The table lists bulk modulus, volume per atom and maximum zone-centre phonon frequency without LO shift for 8 crystals that contain cobalt. All values were calculated with MEAM in LAMMPS 22 Jul 2025.

```
crystal   structure  bulk modulus (GPa)  volume per atom (Å³)  max. phonon at Γ, no LO shift (cm⁻¹)
CoNi6          C2/m              195.78                  11.0                                   291
MnFe4Co3       Cmm2              191.38                  11.5                                   301
Fe3CoNi        Fmm2              188.59                  11.5                                   294
CoNi2     CdI2 type              209.36                  11.0                                   278
Co2Ni3         Immm              200.83                  11.0                                   328
MnFe2Co        C2/m              180.50                  11.7                                   301
Fe2Co2Ni       I4mm              189.70                  11.4                                   276
MnFe2Co9     P4/mmm              204.06                  11.3                                   278
```

Sort the rows by bulk modulus, and the volume per atom mostly falls. Compare MnFe2Co9 with CoNi6. The bulk modulus is 204.06 GPa for MnFe2Co9 and 195.78 GPa for CoNi6. The volume per atom is 11.3 Å³ and 11.0 Å³. So MnFe2Co9 has the higher bulk modulus and yet the larger volume per atom. The highest bulk modulus belongs to CoNi2 (209.36 GPa), and the lowest bulk modulus to MnFe2Co (180.50 GPa). The 5 crystals that contain iron have a mean bulk modulus of 190.85 GPa. The others average 201.99 GPa.